Table of mean nearest-neighbour distance and maximum atomic spin moment for sheets that contain bromine

Listed below are 9 sheets that contain bromine. For each, the mean nearest-neighbour distance and maximum atomic spin moment were calculated with PBEsol, using the unnamed plane-wave code.

```
crystal     mean nearest-neighbour distance (Å)  max. spin moment of an atom (μB)
CoBrCl                                    2.430                             2.427
Cr4BrCl3O4                                2.090                             2.378
ZnFePBr                                   2.369                             2.427
Cr2IBr5                                   2.503                             2.751
Cr4Br3ClO4                                2.114                             2.380
Cu2Br3Cl                                  2.321                             0.313
VBiAs2Br2                                 2.534                             0.296
VBiP2Br2                                  2.469                             0.118
VBiSb2Br2                                 2.648                             0.821
```

The largest value of the mean nearest-neighbour distance is 2.648 Å, for VBiSb2Br2. The smallest is 2.090 Å, for Cr4BrCl3O4. The maximum atomic spin moment varies without a clear pattern when the crystals are compared by mean nearest-neighbour distance.